**Crystals with the zinc-blende structure: transverse speed of sound, band gap and volume per atom**

Below you find the transverse speed of sound, band gap and volume per atom of 9 crystals with the zinc-blende structure. None of these values were measured. They were calculated with PBEsol+D3(BJ) in SIESTA. The mean atomic mass is not a calculated result. It follows directly from the chemical formula.

\begin{tabular}{lrrrr}
\hline
crystal & transverse speed of sound (km/s) & band gap (eV) & mean atomic mass (u) & volume per atom (Å³) \\
\hline
SiC & 7.6 & 1.22 & 20.0 & 10.31 \\
InAs & 2.2 & 0.00 & 94.9 & 27.91 \\
GaSb & 2.4 & 0.21 & 95.7 & 28.16 \\
InSb & 1.9 & 0.00 & 118.3 & 34.01 \\
MgSe & 2.1 & 2.77 & 51.6 & 25.91 \\
HgTe & 1.3 & 0.00 & 164.1 & 34.33 \\
HgS & 1.3 & 0.00 & 116.3 & 25.22 \\
CdSe & 1.5 & 0.69 & 95.7 & 27.05 \\
AlSb & 2.6 & 1.16 & 74.4 & 28.74 \\
\hline
\end{tabular}

Follow the transverse speed of sound along AlSb 2.6 km/s, GaSb 2.4 km/s, InSb 1.9 km/s. It decreases each time the changing element moves one row down its group. Now compare the mean atomic mass with the transverse speed of sound. Crystals with a higher mean atomic mass mostly have a lower transverse speed of sound. This is a tendency, not a strict rule. The trend has exceptions, and GaSb and MgSe are one example. GaSb has a higher mean atomic mass than MgSe (95.7 u versus 51.6 u). Still, the transverse speed of sound of GaSb is higher (2.4 km/s versus 2.1 km/s).

Band gaps calculated with PBEsol+D3(BJ) are usually smaller than measured ones.